Table of maximum zone-centre phonon frequency without LO shift, density and elastic constant C33 for crystals that contain molybdenum

Using rVV10 as implemented in the unnamed code, the maximum zone-centre phonon frequency without LO shift, density and elastic constant C33 were computed for 16 crystals that contain molybdenum. The table summarizes these values.

| crystal | max. phonon at Γ, no LO shift (cm⁻¹) | density (g/cm³) | C33 (GPa) |
|---|---|---|---|
| W2MoO6 (P3m1) | 697 | 8.9 | 66.31 |
| NbReMo2S8 (P-6m2) | 431 | 5.3 | 62.91 |
| TaMoS4 (P-6m2) | 426 | 5.8 | 58.93 |
| WMoS4 (P-6m2) | 444 | 6.1 | 57.00 |
| MoS2 (P6_3/mmc) | 446 | 4.8 | 56.71 |
| TiMo3S8 (P-6m2) | 436 | 4.4 | 56.00 |
| WMoSe4 (P-6m2) | 330 | 7.7 | 55.53 |
| Mo4Te3Se3S2 (P3m1) | 391 | 6.6 | 54.62 |
| TiMo3Se8 (P-6m2) | 323 | 6.2 | 54.03 |
| MoTeSe (P-6m2) | 316 | 7.0 | 53.27 |
| MoAsBr (P-6m2) | 214 | 6.6 | 52.60 |
| Mo2Te3Se (P3m1) | 295 | 7.2 | 51.68 |
| Mo4Te7Se (P3m1) | 293 | 7.3 | 50.79 |
| MoTe2 (P6_3/mmc) | 273 | 7.3 | 49.58 |
| TiMoTe4 (P-6m2) | 269 | 6.6 | 46.32 |
| TiMo3Te8 (P-6m2) | 270 | 7.0 | 44.95 |

In this set, W2MoO6 stands at the top in elastic constant C33, with 66.31 GPa, and TiMo3Te8 at the bottom, with 44.95 GPa. As a rule, though not without exceptions, the crystals whose maximum zone-centre phonon frequency without LO shift is higher are also those whose elastic constant C33 is higher. Not every pair follows this rule. With 446 cm⁻¹ against 431 cm⁻¹, MoS2 has a higher maximum zone-centre phonon frequency without LO shift than NbReMo2S8, but its elastic constant C33 is lower: 56.71 GPa compared with 62.91 GPa. The mean elastic constant C33 is 50.17 GPa among the 7 crystals that contain tellurium and 57.78 GPa among those that do not.